Below you will find 6 crystals of space group R-3m that contain ruthenium. Their density and lattice parameter a were computed with RPBE in SIESTA 5.4.2.

```
crystal  density (g/cm³)   a (Å)
Nb2Ru3             10.26  2.8303
NiRu               10.39  2.6365
RuMo               10.85  2.7731
Ru3Mo2             11.03  2.7634
RhRu               11.95  2.7095
Ru3W2              14.75  2.7828
```

Nb2Ru3 comes out on top in lattice parameter a, at 2.8303 Å, while NiRu sits at the bottom with 2.6365 Å. Knowing the lattice parameter a of one of these crystals tells you little about its density.